Films that contain titanium compared by ionisation energy and electron affinity

For 6 films that contain titanium, the ionisation energy and electron affinity shown below come from calculations with PBE, run in VASP. These values rest on structures that had already been relaxed with a different method, PBEsol.

```
crystal         crystal structure    film  ionisation energy (eV)  electron affinity (eV)
HfTiO4(001)                  P2/c  10.1 Å                    6.02                   3.771
TiNbCN(11-20)                P3m1   8.9 Å                    3.58                   3.555
Cs2TiCl6(111)               Fm-3m  17.6 Å                    6.59                   4.279
KTiSe2(11-20)                 R3m   3.7 Å                    3.53                   3.172
TiPtGe2(100)               Pmn2_1   3.7 Å                    4.19                   4.161
TiSiGeC(11-20)               P3m1   7.3 Å                    4.44                   4.054
```

As a rule, ionisation energy and electron affinity rise together in this table. HfTiO4(001) and TiPtGe2(100) go against this tendency. HfTiO4(001) has the higher ionisation energy (6.02 eV against 4.19 eV), yet its electron affinity is smaller than that of TiPtGe2(100): 3.771 eV compared with 4.161 eV. Cs2TiCl6(111) tops the list for electron affinity with 4.279 eV, while KTiSe2(11-20) comes last with 3.172 eV.